This table holds calculated values for 9 crystals that contain manganese. It gives their degree of spin polarisation near the Fermi level and density. PBEsol in VASP 6.6.1 was used.

```
crystal     structure  degree of spin polarisation (%)  density (g/cm³)
MnZn2          P4/mmm                            54.57             6.39
Ba2MnCoO6      P4/mmm                            24.10             6.89
CaZrMn2Co2       Imm2                            13.22             6.94
Mn6ZnGaC2      P4/mmm                            41.83             7.52
MnMoSeS          P3m1                             9.07             7.59
Mn3MoGe4           R3                             7.90             8.42
MnNi2Sb      P6_3/mmc                             8.62             8.68
MnNi5            Cmmm                            20.34             9.05
MnFeCo5Pt        Pmmm                             6.85            11.09
```

The degree of spin polarisation near the Fermi level is highest for MnZn2 (54.57 %) and lowest for MnFeCo5Pt (6.85 %). Crystals with a higher density mostly have a lower degree of spin polarisation near the Fermi level.

The tendency does not hold for MnNi5 and MnMoSeS. The density of MnNi5 is higher (9.05 g/cm³, against 7.59 g/cm³ for MnMoSeS). Its degree of spin polarisation near the Fermi level is higher (20.34 %, against 9.07 %). Compare Mn6ZnGaC2 (density 7.52 g/cm³) with MnMoSeS (density 7.59 g/cm³). The density is nearly the same. The degree of spin polarisation near the Fermi level is not: 41.83 % against 9.07 %.